For 14 point defects in crystals that contain arsenic, change in volume per atom and distance to the site's neighbours were calculated with r2SCAN using VASP. The results are given below.

| crystal | crystal structure | defect | change in volume (%) | mean distance to neighbours (Å) |
|---|---|---|---|---|
| GaBAsP | R3m | S-doped, cell of 28 atoms | -1.73 | 2.240 |
| B4AsN3 | Pmm2 | 6.25% Ge | 4.42 | 1.876 |
| Ga7Sb6As | R3m | Sn-doped, cell of 42 atoms | -0.03 | 2.612 |
| CdSn2As2 | R-3m | 14.3% Mg | -0.31 | 2.870 |
| Ga6Sb5As | Cm | Si-doped, cell of 36 atoms | 0.30 | 2.639 |
| AlGaSbAs | Pmm2 | C-doped, cell of 32 atoms | -3.90 | 2.034 |
| Ag3AsS3 | R3c | 16.7% Si | 0.54 | 2.131 |
| Ga2InAs3 | Pmm2 | 8.33% C | -5.00 | 2.060 |
| Ga5SbAs4 | R3m | Al-doped, cell of 30 atoms | -0.12 | 2.473 |
| Ta2Nb2AsP3 | Pmm2 | 16.7% Si | 0.77 | 2.568 |
| BaPd2As2 | P4/mmm | 16.7% K | -0.55 | 3.550 |
| Ga2AsP | P3m1 | Ge-doped, cell of 36 atoms | 0.64 | 2.426 |
| InBBiAs | R3m | 25% Se | 0.04 | 2.404 |
| In3AsP2 | Cm | 8.33% Ru | -2.53 | 2.311 |

Distance to the site's neighbours and change in volume per atom show no consistent connection in these data.